Films that contain arsenic: calculated electron affinity, band gap, ionisation energy and surface energy

The table below collects the electron affinity, band gap, ionisation energy and surface energy of 10 films that contain arsenic, all of which were calculated at the PBE level with Quantum ESPRESSO.

```
crystal             crystal structure    film  electron affinity (eV)  band gap (eV)  ionisation energy (eV)  surface energy (J/m²)
Al3AsP2(100)                   Pmn2_1   5.9 Å                    5.10            0.4                     5.5                   0.88
Al3GaAs3P(11-20)                  R3m   6.0 Å                    4.98            0.4                     5.4                   0.76
BAs(110)                  zinc blende  10.2 Å                    4.71            0.4                     5.2                   1.46
Al2In3As4P(11-20)                 R3m   8.4 Å                    3.96            1.2                     5.1                   0.47
AlGaSbAs(010)                      Cm   8.4 Å                    3.93            1.0                     4.9                   0.46
InAs(110)                 zinc blende   6.6 Å                    4.36            0.5                     4.9                   0.48
In5Sb3As2(100)                  I-4m2   4.6 Å                    3.95            0.9                     4.8                   0.31
GaInAsP(010)                   Pmc2_1  21.5 Å                    4.24            0.6                     4.8                   0.47
GaIn4Sb3As2(11-20)                R3m   9.0 Å                    4.03            0.7                     4.7                   0.30
CdAs(001)                        Pbca   8.2 Å                    3.87            0.7                     4.5                   0.33
```

The 3 crystals that contain antimony have a mean band gap of 0.9 eV, compared with 0.6 eV for the remainder. On the whole, the electron affinity and the band gap move in opposite directions: where the electron affinity is larger, the band gap is usually smaller. One pair that goes against it is Al2In3As4P(11-20) and CdAs(001). Although Al2In3As4P(11-20) has the larger electron affinity, 3.96 eV compared with 3.87 eV, its band gap of 1.2 eV is larger than the 0.7 eV of CdAs(001).